We calculated density of states near the Fermi level, work function and surface energy for 10 films that contain tantalum. The method was r2SCAN, and the program was GPAW 26.7.0.

| crystal | crystal structure | film | DOS within 0.2 eV of the Fermi level (states/eV per atom) | work function (eV) | surface energy (J/m²) |
|---|---|---|---|---|---|
| TiTaC(11-20) | P3m1 | 4.6 Å | 0.77 | 3.593 | 3.124 |
| TaO2(110) | I4_1/amd | 5.7 Å | 0.36 | 3.672 | 2.137 |
| TiTa2C3(001) | Immm | 14.0 Å | 0.30 | 3.998 | 3.842 |
| Ta6Nb(100) | C2/m | 15.4 Å | 1.23 | 4.091 | 2.717 |
| Ta3Si5Ge(001) | C2 | 6.6 Å | 0.63 | 4.240 | 2.464 |
| TaNi3(001) | Pmmn | 13.5 Å | 0.56 | 4.460 | 2.771 |
| Ta2NbIr(110) | Heusler | 6.8 Å | 0.89 | 4.567 | 2.759 |
| Ta2W2Mo(010) | Cm | 4.5 Å | 1.18 | 4.622 | 3.052 |
| TaNbAsP(010) | Imm2 | 8.5 Å | 0.64 | 4.682 | 2.701 |
| Ta5NbN6(10-10) | P-62m | 9.0 Å | 0.25 | 4.687 | 3.333 |

Between the density of states near the Fermi level and the surface energy, this table shows no clear connection. For the density of states near the Fermi level, Ta5NbN6(10-10) marks the low end of the table and Ta6Nb(100) the high end.